The mean nearest-neighbour distance and density were calculated for 6 crystals that contain titanium. The method is PET-MAD-S 1.6. The program is UPET.

```
crystal            mean nearest-neighbour distance (Å)  density (g/cm³)
Ti2SiGe3 (P2/c)                                 2.5849              6.2
Ti3InC (Pm-3m)                                  2.2889              5.9
ZrHf2TiN4 (Cmmm)                                2.2161             10.2
Sr2TiNbO6 (Fm-3m)                               2.1430              5.4
TiGeO4 (Pmmm)                                   1.9063              5.2
TiH (P4_2/mmc)                                  1.8630              4.1
```

The mean nearest-neighbour distance ranges from 1.8630 Å for TiH to 2.5849 Å for Ti2SiGe3. The mean nearest-neighbour distance and the density tend to rise together. A larger mean nearest-neighbour distance mostly goes with a higher density. Compare Ti2SiGe3 and ZrHf2TiN4. Ti2SiGe3 has a larger mean nearest-neighbour distance, 2.5849 Å against 2.2161 Å. Yet its density is lower, 6.2 g/cm³ against 10.2 g/cm³.